Crystals that contain hafnium: transverse speed of sound, Poisson's ratio and longitudinal speed of sound

Calculations with PET-OMAD-S in UPET gave transverse speed of sound, Poisson's ratio and longitudinal speed of sound for 11 crystals that contain hafnium. The results are listed below. Unlike the other values, the mean atomic mass is fixed by the formula.

```
crystal               structure  mean atomic mass (u)  transverse speed of sound (km/s)  Poisson's ratio  longitudinal speed of sound (km/s)
LaHfPt2                    Amm2                 176.9                               1.5             0.36                               3.212
HfAg2MoO6                   R-3                  58.6                               2.8             0.34                               5.721
Hf2TaVC2                     Cm                 102.1                               2.6             0.29                               4.805
HfPbO3         cubic perovskite                  86.7                               2.9             0.28                               5.279
HfTiVN3                   P-3m1                  53.2                               4.0             0.28                               7.135
HfTi2V3N6                  C2/m                  42.6                               4.4             0.28                               7.837
ZrHf4N5                    I4/m                  87.5                               3.5             0.26                               6.069
HfSiO                    P4/nmm                  74.2                               3.3             0.25                               5.816
HfNbC2                   P4/nmm                  73.9                               3.9             0.24                               6.652
HfSi4GeN8                   R3m                  34.0                               5.5             0.22                               9.079
ZrHfTi2Si4Ge4              C222                  64.0                               3.6             0.21                               5.947
```

LaHfPt2 has the highest Poisson's ratio in the table, 0.36. The lowest Poisson's ratio belongs to ZrHfTi2Si4Ge4, with 0.21. Where the transverse speed of sound is higher, the Poisson's ratio is mostly lower. HfTiVN3 does not follow this. Its transverse speed of sound is higher than that of HfSiO, 4.0 km/s against 3.3 km/s. Yet its Poisson's ratio is higher: 0.28 against 0.25. A further exception follows. HfTi2V3N6 has a higher transverse speed of sound than ZrHfTi2Si4Ge4 (4.4 km/s against 3.6 km/s). Its Poisson's ratio is higher (0.28 against 0.21). Of the crystals in the table, 3 contain silicon. Mean Poisson's ratio of this group: 0.23. Mean Poisson's ratio of the others: 0.29.